## Calculated density of states near the Fermi level and outward shift of the neighbours for point defects in crystals that contain indium

Values of density of states near the Fermi level and outward shift of the neighbours for 12 point defects in crystals that contain indium follow. They were calculated with PBEsol in Quantum ESPRESSO.

```
crystal  crystal structure                                                                defect  DOS within 0.4 eV of the Fermi level (states/eV per atom)  mean outward shift of neighbours (Å)
Nb3In                Pm-3n                                   In-on-Nb antisite, cell of 32 atoms                                                       1.05                                  0.05
Zr2InC            P6_3/mmc                                          In vacancy, cell of 31 atoms                                                       0.43                                  0.00
Cr6InSi               Pm-3                                          In vacancy, cell of 31 atoms                                                       0.81                                 -0.15
In2PN                 P3m1              P-on-In antisite (next to 3 N and 1 P), cell of 36 atoms                                                       0.17                                 -0.49
InTe             rock salt                                   In-on-Te antisite, cell of 32 atoms                                                       0.39                                 -0.06
InN                 I4/mmm  N vacancy, −2.4% biaxial strain in the (001) plane, cell of 31 atoms                                                       0.13                                  0.01
LiIn2Pt            Heusler                                          Li vacancy, cell of 31 atoms                                                       0.25                                 -0.09
YIn3N4               Pm-3m                                    In-on-Y antisite, cell of 32 atoms                                                       0.22                                 -0.04
InPd2Sb             P4/mmm                                          Sb vacancy, cell of 31 atoms                                                       0.40                                  0.02
ScNbInC              P-6m2                                           C vacancy, cell of 31 atoms                                                       0.48                                  0.05
GaInAsN                R3m                                   In-on-Ga antisite, cell of 28 atoms                                                       0.30                                  0.30
ScIn3           Cu3Au type                                          Sc vacancy, cell of 31 atoms                                                       0.47                                 -0.06
```

The highest density of states near the Fermi level belongs to the In-on-Nb antisite in Nb3In, at 1.05 states/eV per atom. The lowest density of states near the Fermi level belongs to the N vacancy in InN, at 0.13 states/eV per atom. Across the table, outward shift of the neighbours and density of states near the Fermi level vary without a clear relation. The mean density of states near the Fermi level is 0.21 states/eV per atom among the 4 crystals that contain nitrogen and 0.54 states/eV per atom among the others.